## A table of densities of states near the Fermi level for crystals that contain oxygen

Using r2SCAN in VASP 6.6.1, we calculated the densities of states near the Fermi level of 14 crystals that contain oxygen, and the results are listed below. The geometries come from an earlier relaxation with rev-vdW-DF2. The column for mean atomic mass is taken from the formula of each crystal, not from the calculations.

| crystal | DOS within 0.2 eV of the Fermi level (states/eV per atom) | mean atomic mass (u) |
|---|---|---|
| CsGaO2 (P4/mmm) | 0.16 | 59 |
| CdSnO2 (P4/nmm) | 0.17 | 66 |
| MgCuO2 (P4mm) | 0.17 | 30 |
| ZnCu2SnO4 (I4mm) | 0.26 | 47 |
| CuSnO2 (P4mm) | 0.27 | 54 |
| CoIrAs2O6 (P4mm) | 0.27 | 50 |
| Mg2CuGeO4 (Cm) | 0.31 | 31 |
| CoIrBi2O6 (P4mm) | 0.39 | 77 |
| CuO (P4/nmm) | 0.47 | 40 |
| ZnCu2WO4 (P4/mmm) | 0.49 | 55 |
| InAuO2 (P4mm) | 0.54 | 86 |
| WGeO4 (P4/mmm) | 0.55 | 53 |
| IrSO (P3m1) | 0.92 | 80 |
| CuO (wurtzite) | 1.13 | 40 |

For these crystals, mean atomic mass and density of states near the Fermi level do not follow each other in any clear way. For density of states near the Fermi level, the extremes are CuO (wurtzite) (1.13 states/eV per atom), with the highest value, and CsGaO2 (0.16 states/eV per atom), with the lowest value. Of the crystals listed, 3 contain tin. Their mean density of states near the Fermi level is 0.23 states/eV per atom, while the others have a mean of 0.49 states/eV per atom.